Below are calculated longitudinal speed of sound, elastic constant C13 and elastic constant C44 for 11 crystals that contain silicon. The calculations used PET-OMat-S and ran in UPET 0.3.1. No calculation went into the mean atomic mass. The formula determines it.

<table>
<tr><th>crystal</th><th>longitudinal speed of sound (km/s)</th><th>mean atomic mass (u)</th><th>C13 (GPa)</th><th>C44 (GPa)</th></tr>
<tr><td>Ni7RuSi4 (P-3m1)</td><td>6.2</td><td>52.0</td><td>124.2</td><td>56.5</td></tr>
<tr><td>Sr4AlGa3Si4H4 (P3m1)</td><td>5.3</td><td>43.9</td><td>22.7</td><td>42.5</td></tr>
<tr><td>Si11Sn (P-4m2)</td><td>7.4</td><td>35.6</td><td>52.2</td><td>63.4</td></tr>
<tr><td>MgAl3Si8 (R-3m)</td><td>6.5</td><td>27.5</td><td>42.3</td><td>22.9</td></tr>
<tr><td>Nb8Ni2SiSb (P422)</td><td>5.7</td><td>84.2</td><td>130.7</td><td>84.2</td></tr>
<tr><td>TiCo6Si3Sn3 (P3m1)</td><td>5.8</td><td>64.8</td><td>101.6</td><td>61.4</td></tr>
<tr><td>SiSn2Pb (R3m)</td><td>3.3</td><td>118.2</td><td>18.7</td><td>17.5</td></tr>
<tr><td>Zn2SiSnP4 (I-4)</td><td>5.9</td><td>50.2</td><td>52.3</td><td>61.8</td></tr>
<tr><td>Si4SnC5 (I-4)</td><td>9.7</td><td>29.1</td><td>114.3</td><td>197.2</td></tr>
<tr><td>Al2PdSi2 (P-3m1)</td><td>5.6</td><td>43.3</td><td>76.4</td><td>43.5</td></tr>
<tr><td>Ta3Co3SiGe2 (P-6)</td><td>5.2</td><td>99.2</td><td>170.6</td><td>117.3</td></tr>
</table>

Sort the crystals by elastic constant C44, and the elastic constant C13 mostly climbs along with it. Not every crystal fits. Si11Sn has a higher elastic constant C44 than Ni7RuSi4, 63.4 GPa against 56.5 GPa. Yet its elastic constant C13 is lower, 52.2 GPa against 124.2 GPa. A further case involves Si4SnC5 and Nb8Ni2SiSb. With an elastic constant C44 of 197.2 GPa, Si4SnC5 is ahead of Nb8Ni2SiSb, which has 84.2 GPa. But the elastic constant C13 of Si4SnC5 comes to 114.3 GPa, and that of Nb8Ni2SiSb to 130.7 GPa. So the elastic constant C13 of Si4SnC5 is lower. At the top for elastic constant C44 stands Si4SnC5, with 197.2 GPa. At the bottom stands SiSn2Pb, with 17.5 GPa.